Calculations with SevenNet-l3i5 in SevenNet gave the change in volume per atom and distance to the site's neighbours shown here. The table contains 13 point defects in crystals that contain oxygen.

<table>
<tr><th>crystal</th><th>crystal structure</th><th>defect</th><th>change in volume (%)</th><th>mean distance to neighbours (Å)</th></tr>
<tr><td>MgO</td><td>rock salt</td><td>Cl-doped, cell of 54 atoms</td><td>3.7</td><td>2.342</td></tr>
<tr><td>LuBO3</td><td>R-3c</td><td>Ge-doped, cell of 30 atoms</td><td>2.9</td><td>1.801</td></tr>
<tr><td>TiIrO4</td><td>Cmmm</td><td>6.25% N</td><td>1.0</td><td>2.010</td></tr>
<tr><td>HfO2</td><td>P2_1/c</td><td>Na-doped, cell of 24 atoms</td><td>3.1</td><td>2.384</td></tr>
<tr><td>ZnCdO2</td><td>P3m1</td><td>Ga-doped, −0.75% biaxial strain in the (0001) plane, cell of 36 atoms</td><td>0.0</td><td>1.904</td></tr>
<tr><td>SnSiO4</td><td>P2</td><td>8.33% N</td><td>−4.4</td><td>1.741</td></tr>
<tr><td>ZrO2</td><td>P2_1/c</td><td>25% Ru</td><td>−2.2</td><td>2.177</td></tr>
<tr><td>Mg3Zn2O5</td><td>I4/mmm</td><td>25% In</td><td>9.0</td><td>2.417</td></tr>
<tr><td>Ta2VO6</td><td>P4_2/mnm</td><td>F-doped, cell of 36 atoms</td><td>0.6</td><td>2.209</td></tr>
<tr><td>Ta2O5</td><td>Cmmm</td><td>25% W</td><td>0.2</td><td>2.004</td></tr>
<tr><td>Mg4Zn3O7</td><td>R-3m</td><td>16.7% In</td><td>3.0</td><td>2.457</td></tr>
<tr><td>SiO2</td><td>C2/c</td><td>8.33% Br</td><td>10.1</td><td>2.428</td></tr>
<tr><td>LaLuY2O6</td><td>P3m1</td><td>Sr-doped, cell of 30 atoms</td><td>2.2</td><td>2.477</td></tr>
</table>

- SiO2 with 8.33% Br has the largest change in volume per atom, with 10.1 %. SnSiO4 with 8.33% N has the smallest, with −4.4 %.
- Crystals with a larger distance to the site's neighbours mostly have a larger change in volume per atom as well. This is a tendency, and exceptions occur.
- ZrO2 with 25% Ru and Ge-doped LuBO3 go against this tendency. ZrO2 with 25% Ru has the larger distance to the site's neighbours of the two (2.177 Å against 1.801 Å). Yet its change in volume per atom is smaller (−2.2 % against 2.9 %).
- The mean change in volume per atom is 5.2 % for the 3 crystals that contain magnesium. It is 1.3 % for the remaining crystals.
- The distance to the site's neighbours is almost equal for Mg4Zn3O7 with 16.7% In (2.457 Å) and SiO2 with 8.33% Br (2.428 Å). The change in volume per atom is 3.0 % for Mg4Zn3O7 with 16.7% In and 10.1 % for SiO2 with 8.33% Br.